Each row of the table below is one of 13 sheets that contain selenium. The columns give the electron affinity and ionisation energy, which we calculated with HSEsol in VASP 6.6.1. All structures had been relaxed with PBEsol before we ran the calculations described here.

```json
[
  {"crystal": "Ge4Se3S", "electron affinity (eV)": 3.141, "ionisation energy (eV)": 4.55},
  {"crystal": "WTeSe", "electron affinity (eV)": 3.499, "ionisation energy (eV)": 5.23},
  {"crystal": "Hf6Te5SeS6", "electron affinity (eV)": 4.831, "ionisation energy (eV)": 5.70},
  {"crystal": "Hf2TeSeS2", "electron affinity (eV)": 4.870, "ionisation energy (eV)": 5.95},
  {"crystal": "HfSe2", "electron affinity (eV)": 4.894, "ionisation energy (eV)": 6.01},
  {"crystal": "ZrSe2", "electron affinity (eV)": 5.034, "ionisation energy (eV)": 6.06},
  {"crystal": "Hf3TeSe2S3", "electron affinity (eV)": 4.907, "ionisation energy (eV)": 6.07},
  {"crystal": "Al6Se5S", "electron affinity (eV)": 3.791, "ionisation energy (eV)": 6.53},
  {"crystal": "SnSe2", "electron affinity (eV)": 5.118, "ionisation energy (eV)": 6.54},
  {"crystal": "Zr2SeS3", "electron affinity (eV)": 5.144, "ionisation energy (eV)": 6.57},
  {"crystal": "Ga2SeS", "electron affinity (eV)": 3.521, "ionisation energy (eV)": 6.58},
  {"crystal": "TiSe2", "electron affinity (eV)": 5.409, "ionisation energy (eV)": 6.70},
  {"crystal": "TiSeS", "electron affinity (eV)": 5.536, "ionisation energy (eV)": 6.75}
]
```

As a rule, a larger electron affinity went along with a higher ionisation energy in this table. The rule was a tendency, and it had exceptions. Not all crystals followed this. Compared with Ga2SeS, ZrSe2 had a larger electron affinity, 5.034 eV against 3.521 eV, and still a lower ionisation energy, 6.06 eV against 6.58 eV. Two crystals with nearly equal electron affinity were WTeSe and Ga2SeS (3.499 eV and 3.521 eV). Even so, the ionisation energy of WTeSe was 5.23 eV and that of Ga2SeS was 6.58 eV.